Calculations with PBEsol in GPAW gave the band gap, transverse speed of sound and density of 12 crystals of space group P4/nmm. The table shows the results. With PBEsol, band gaps usually come out smaller than in experiment.

```json
[
  {"crystal": "KMgP", "band gap (eV)": 1.760, "transverse speed of sound (km/s)": 3.19, "density (g/cm³)": 2.137},
  {"crystal": "KMgAs", "band gap (eV)": 1.223, "transverse speed of sound (km/s)": 2.58, "density (g/cm³)": 2.909},
  {"crystal": "Li6SbAs", "band gap (eV)": 0.889, "transverse speed of sound (km/s)": 3.08, "density (g/cm³)": 3.134},
  {"crystal": "RbLiSe", "band gap (eV)": 2.378, "transverse speed of sound (km/s)": 1.98, "density (g/cm³)": 3.671},
  {"crystal": "MoO3", "band gap (eV)": 0.000, "transverse speed of sound (km/s)": 4.12, "density (g/cm³)": 4.270},
  {"crystal": "CsLiTe", "band gap (eV)": 2.240, "transverse speed of sound (km/s)": 1.50, "density (g/cm³)": 4.354},
  {"crystal": "ZrSiS", "band gap (eV)": 0.000, "transverse speed of sound (km/s)": 4.39, "density (g/cm³)": 5.061},
  {"crystal": "HfSiS", "band gap (eV)": 0.000, "transverse speed of sound (km/s)": 3.54, "density (g/cm³)": 8.123},
  {"crystal": "ZrAg", "band gap (eV)": 0.000, "transverse speed of sound (km/s)": 2.52, "density (g/cm³)": 8.558},
  {"crystal": "HfSiSe", "band gap (eV)": 0.000, "transverse speed of sound (km/s)": 3.11, "density (g/cm³)": 8.980},
  {"crystal": "HfNbC2", "band gap (eV)": 0.000, "transverse speed of sound (km/s)": 4.46, "density (g/cm³)": 10.567},
  {"crystal": "TaRuN", "band gap (eV)": 0.000, "transverse speed of sound (km/s)": 3.45, "density (g/cm³)": 13.891}
]
```

Of all crystals here, HfNbC2 has the highest transverse speed of sound, with 4.46 km/s. At the other end is CsLiTe, with 1.50 km/s. In most cases, a higher transverse speed of sound comes with a smaller band gap. KMgP and ZrAg break the pattern. The transverse speed of sound is 3.19 km/s for KMgP and 2.52 km/s for ZrAg. The band gap is 1.760 eV for KMgP and 0.000 eV for ZrAg, so that of KMgP is larger.